## Calculation of minimum optical phonon frequency, mean nearest-neighbour distance and transverse speed of sound for crystals of space group Imm2

The table lists the minimum optical phonon frequency, mean nearest-neighbour distance and transverse speed of sound of 10 crystals of space group Imm2, as calculated at the PET-OMAD-S+D3(BJ) level with UPET.

| crystal | min. optical phonon at Γ (cm⁻¹) | mean nearest-neighbour distance (Å) | transverse speed of sound (km/s) |
|---|---|---|---|
| GaIn2Sb3 | 36.77 | 2.6751 | 1.913 |
| Al3SbAsP | 67.25 | 2.4400 | 2.989 |
| Ga3SbAsP | 56.67 | 2.4266 | 2.581 |
| Zn5Te2Se2S | 40.47 | 2.4324 | 2.190 |
| GaIn2AsN2 | 82.26 | 2.0932 | 2.564 |
| Zn3Te2Se | 48.98 | 2.4777 | 2.045 |
| AlGaInAs3 | 49.87 | 2.4659 | 2.445 |
| GaIn2Sb2As | 36.15 | 2.5772 | 1.932 |
| In3SbAsP | 37.38 | 2.6086 | 1.978 |
| Zn2CdHg2Te5 | 10.47 | 2.6943 | 1.475 |

A tendency is observed for the transverse speed of sound to be higher where the minimum optical phonon frequency is higher. A departure from this tendency is seen for GaIn2Sb3 and GaIn2Sb2As. Although the minimum optical phonon frequency of GaIn2Sb3 (36.77 cm⁻¹) is higher than that of GaIn2Sb2As (36.15 cm⁻¹), its transverse speed of sound is lower, at 1.913 km/s against 1.932 km/s.